Calculated maximum shift of a host atom and defect formation energy for molybdenum vacancies in crystals that contain molybdenum

This table contains calculated values of the maximum shift of a host atom and defect formation energy for 13 molybdenum vacancies in crystals that contain molybdenum. The calculations were made with PBEsol in the unnamed code.

| crystal | crystal structure | defect | max. shift of a host atom (Å) | defect formation energy (eV) |
|---|---|---|---|---|
| TaMo | Cmmm | Mo vacancy, cell of 31 atoms | 0.1 | 3.735 |
| NiMoP | P-62m | Mo vacancy, cell of 26 atoms | 0.1 | 0.767 |
| Nb4WMo5 | P4/mmm | Mo vacancy (site 1 of 3), cell of 39 atoms | 0.0 | 3.102 |
| Al8NiCuMo2 | P4/mmm | Mo vacancy (next to 8 Al and 2 Ni), cell of 23 atoms | 0.1 | 3.105 |
| WMo2Si6 | C222 | Mo vacancy, cell of 35 atoms | 0.1 | 3.075 |
| Ta4WMo5 | P4/mmm | Mo vacancy (site 1 of 3), cell of 39 atoms | 0.0 | 3.501 |
| Ta2Mo2AsP3 | Cm | Mo vacancy (site 1 of 2), cell of 23 atoms | 0.1 | 2.472 |
| MoO3 | P2_1/c | Mo vacancy (site 1 of 2), cell of 31 atoms | 1.5 | 10.327 |
| Pd4Mo | R-3m | Mo vacancy, cell of 34 atoms | 0.1 | 1.245 |
| Al2WMo5 | P-4m2 | Mo vacancy (site 1 of 2), cell of 31 atoms | 0.1 | 3.577 |
| WMoN2 | Pmc2_1 | Mo vacancy, cell of 31 atoms | 0.1 | 0.711 |
| CaMo2PbO8 | I-4 | Mo vacancy (site 2 of 2), cell of 23 atoms | 0.7 | 14.761 |
| HfMoN2 | P-6m2 | Mo vacancy, cell of 31 atoms | 0.4 | 0.159 |

Among the crystals listed, the defect formation energy is highest for the Mo vacancy in CaMo2PbO8 at 14.761 eV and lowest for the Mo vacancy in HfMoN2 at 0.159 eV. The maximum shift of a host atom and the defect formation energy do not appear to be related in any clear way here. Defect energies are given for neutral defects, with atoms exchanged with the pure elements.